## Crystals that contain barium compared by minimum direct gap and electronic permittivity

The table lists the minimum direct gap and electronic permittivity of 11 crystals that contain barium, calculated with PBEsol in VASP 6.6.1.

```
crystal	minimum direct gap (eV)	electronic relative permittivity
BaNa2MgP2O8 (P-3m1)	5.01	2.840
BaSrHf2O6 (Imm2)	3.93	4.586
BaSi6N8 (Imm2)	3.58	4.815
Ba2TaAlO6 (Fm-3m)	3.57	4.712
BaSrZr2O6 (R3m)	3.27	4.766
Ba2CaMoO6 (I4/m)	2.27	4.901
BaNa4S2Br2 (P4/mmm)	2.14	3.284
Ba3SeS2 (P-6m2)	2.13	5.208
BaPb3O4 (I4mm)	1.99	6.283
BaSrTi2O6 (I4mm)	1.79	6.249
BaMgFeH6 (F-43m)	1.37	6.015
```

The largest minimum direct gap belongs to BaNa2MgP2O8, at 5.01 eV, and the smallest minimum direct gap to BaMgFeH6, at 1.37 eV. Crystals with a higher electronic permittivity mostly have a smaller minimum direct gap. The tendency does not hold for BaSi6N8 against BaNa4S2Br2. With an electronic permittivity of 4.815 against 3.284, BaSi6N8 still has a minimum direct gap of 3.58 eV, which is larger than the 2.14 eV of BaNa4S2Br2. The tendency fails for BaPb3O4 and BaMgFeH6 too. With 6.283 against 6.015, the electronic permittivity of BaPb3O4 is higher, yet its minimum direct gap, 1.99 eV, is larger than the 1.37 eV found for BaMgFeH6.